The table below lists the work function and density of states near the Fermi level of 6 films that contain niobium, all calculated with PBE in CP2K 2026.2. The crystal structures had been relaxed beforehand with PBEsol.

\begin{tabular}{lrrrr}
\hline
crystal & crystal structure & film & work function (eV) & DOS within 0.2 eV of the Fermi level (states/eV per atom) \\
\hline
TaNb3(110) & Fm-3m & 4.6 Å & 4.62 & 1.3 \\
TiNbSi4(010) & P2\_1/m & 3.6 Å & 4.45 & 0.6 \\
TaNbW2O8(010) & Cmm2 & 10.5 Å & 4.40 & 0.4 \\
Nb2CS(11-20) & P6\_3/mmc & 4.9 Å & 3.96 & 0.5 \\
Ta3Nb2C5(010) & Immm & 6.7 Å & 3.66 & 0.3 \\
TiTaNbC3(110) & I4mm & 6.6 Å & 3.62 & 0.2 \\
\hline
\end{tabular}

Of all the crystals in the table, TaNb3(110) has the highest density of states near the Fermi level at 1.3 states/eV per atom, while TiTaNbC3(110) has the lowest density of states near the Fermi level at 0.2 states/eV per atom. If you sort the crystals by work function, the density of states near the Fermi level generally climbs along with it, if not at every single step.

TaNbW2O8(010) goes against this: its work function is larger than that of Nb2CS(11-20) (4.40 eV against 3.96 eV), yet its density of states near the Fermi level is lower (0.4 states/eV per atom against 0.5 states/eV per atom). The mean density of states near the Fermi level is 0.3 states/eV per atom among the 3 crystals that contain carbon, compared with 0.8 states/eV per atom among the rest.